## Table of ionisation energy and band gap for films with (010) faces

The table holds calculated ionisation energy and band gap. It covers 11 films with (010) faces. The method is WC, and the program is SIESTA. The crystal structures were relaxed with PBE before these calculations.

```
crystal         crystal structure                   film  ionisation energy (eV)  band gap (eV)
CsPbI3(010)                  Pnma                  7.3 Å                   5.971            2.7
Mg2ZnCdO4(010)                 Cm                  8.4 Å                   5.456            1.6
Ge2N2O(010)                Cmc2_1                  5.8 Å                   6.376            1.4
Ga3AlN4(010)                   Cm                  4.8 Å                   5.503            1.4
AlGaInP3(010)                  Cm                  8.0 Å                   5.336            1.4
YScInN3(010)                    –  7 Å, Y at the surface                   3.817            1.1
SiGe5(010)                   Imm2       18.2 Å, H-capped                   4.248            0.5
NaCuO2(010)                  C2/m                  8.3 Å                   4.020            0.5
AlInCu2O4(010)               C2/m                  4.6 Å                   4.920            0.4
BaAl2Si2(010)                Pnma                  8.5 Å                   3.378            0.4
ZnBi(010)                    Pbca                  8.1 Å                   4.298            0.3
```

Crystals with a larger band gap mostly have a higher ionisation energy as well. YScInN3(010) and AlInCu2O4(010) run against this tendency. The band gap of YScInN3(010) is larger, at 1.1 eV against 0.4 eV. Yet its ionisation energy is lower, at 3.817 eV against 4.920 eV. The ionisation energy ranges from 3.378 eV for BaAl2Si2(010) to 6.376 eV for Ge2N2O(010).